Calculated degree of spin polarisation near the Fermi level, Fermi velocity and net spin moment per atom of crystals that contain iron

I calculated the degree of spin polarisation near the Fermi level, Fermi velocity and net spin moment per atom for 11 crystals that contain iron with WC, using FLEUR, and list the results below. I took the structures from an earlier relaxation at the PBE level. I did not calculate the mean atomic mass. It follows from the chemical formula.

```
crystal	mean atomic mass (u)	degree of spin polarisation (%)	mean Fermi velocity (×10⁵ m/s)	net moment per atom (μB)
Fe2CoNi (R3m)	57	60	2.292	1.8
V2MnFe (P4/mmm)	53	47	2.486	0.1
Fe2CoNi (P2/m)	57	65	2.629	1.9
Fe2CoPt (P2/m)	91	63	2.697	1.8
MnFe2 (CdI2 type)	56	51	2.703	1.7
FePd (CsCl type)	81	82	2.782	1.7
MnFeNiPd (Pmmm)	69	56	2.875	1.8
TiFe2Mo (P4/mmm)	64	44	2.953	0.5
MnFePd2 (P4/mmm)	81	68	3.063	1.9
FeNiPtMo (P4mm)	101	32	3.164	0.8
FeRu (CsCl type)	78	14	3.750	1.5
```

I find the largest value of degree of spin polarisation near the Fermi level for FePd, 82 %, and the smallest for FeRu, 14 %. On the whole, the net spin moment per atom rises with the degree of spin polarisation near the Fermi level, though not for every pair. V2MnFe and FeRu go against this: V2MnFe has the higher degree of spin polarisation near the Fermi level of the two (47 % against 14 %), yet its net spin moment per atom is smaller (0.1 μB against 1.5 μB). I see the same kind of exception when comparing FePd with Fe2CoNi (R3m). The degree of spin polarisation near the Fermi level of FePd is higher, 82 % against 60 %, yet the net spin moment per atom of FePd is smaller, 1.7 μB against 1.8 μB for Fe2CoNi (R3m). The 3 crystals that contain palladium have a mean degree of spin polarisation near the Fermi level of 69 %, against 47 % for the others.